Listed below are density of states near the Fermi level and work function of 8 films that contain titanium. All values were calculated with PBE using SIESTA. The structures used here had been relaxed with PBEsol.

```json
[
  {"crystal": "ZrHfTiN3(010)", "crystal structure": "Imm2", "film": "4.4 Å", "DOS within 0.2 eV of the Fermi level (states/eV per atom)": 0.487, "work function (eV)": 1.920},
  {"crystal": "HfTi2V2N5(001)", "crystal structure": "Immm", "film": "15.0 Å", "DOS within 0.2 eV of the Fermi level (states/eV per atom)": 0.592, "work function (eV)": 2.760},
  {"crystal": "HfTiCN(11-20)", "crystal structure": "R3m", "film": "7.8 Å", "DOS within 0.2 eV of the Fermi level (states/eV per atom)": 0.275, "work function (eV)": 2.956},
  {"crystal": "Ti3CN2(010)", "crystal structure": "C2/c", "film": "4.5 Å", "DOS within 0.2 eV of the Fermi level (states/eV per atom)": 0.424, "work function (eV)": 3.476},
  {"crystal": "TiNbN2(11-20)", "crystal structure": "P-6m2", "film": "7.3 Å", "DOS within 0.2 eV of the Fermi level (states/eV per atom)": 0.526, "work function (eV)": 3.502},
  {"crystal": "HfTiCuRu(110)", "crystal structure": "P4mm", "film": "4.4 Å", "DOS within 0.2 eV of the Fermi level (states/eV per atom)": 0.817, "work function (eV)": 3.573},
  {"crystal": "Ti2AlCo2Ir(010)", "crystal structure": "Amm2", "film": "7.5 Å", "DOS within 0.2 eV of the Fermi level (states/eV per atom)": 0.811, "work function (eV)": 3.959},
  {"crystal": "TiNiSi(010)", "crystal structure": "Pnma", "film": "5.4 Å", "DOS within 0.2 eV of the Fermi level (states/eV per atom)": 1.274, "work function (eV)": 4.211}
]
```

Where the work function is larger, the density of states near the Fermi level is mostly higher too. HfTiCN(11-20) and ZrHfTiN3(010) go against this tendency. The work function of HfTiCN(11-20) is 2.956 eV and that of ZrHfTiN3(010) is 1.920 eV, but the density of states near the Fermi level of HfTiCN(11-20), 0.275 states/eV per atom, is lower than that of ZrHfTiN3(010), 0.487 states/eV per atom. Averaged over the 5 crystals that contain nitrogen, the density of states near the Fermi level is 0.461 states/eV per atom, against 0.967 states/eV per atom for the rest.